### Mean nearest-neighbour distance and band gap of sheets that contain cadmium

For each of 15 sheets that contain cadmium, the mean nearest-neighbour distance and band gap were calculated using PBE as implemented in GPAW 26.7.0, and the results are collected in the following table.

```
crystal     mean nearest-neighbour distance (Å)  band gap (eV)
Cd2SeS                                     2.70          0.317
CaCdCl4                                    2.69          4.055
Zn2CdHgCl8                                 2.53          2.809
CdCl2                                      2.67          3.906
CdCuBr4                                    2.60          0.000
TiCdNiTe4                                  2.75          0.000
Cd2AsCl                                    2.64          0.000
Cd2BiI                                     2.93          0.000
Cd2SnBr6                                   2.84          2.612
CdSiTe2Se                                  2.78          0.000
CdIBr                                      2.91          2.557
CdGeCl6                                    2.38          2.535
TiCdBr5Cl                                  2.51          1.491
CdSnTeSe                                   2.72          0.707
TiCdBr3Cl3                                 2.46          1.705
```

The mean nearest-neighbour distance ranges from 2.38 Å for CdGeCl6 to 2.93 Å for Cd2BiI. We find no consistent trend linking the mean nearest-neighbour distance to the band gap among the entries listed.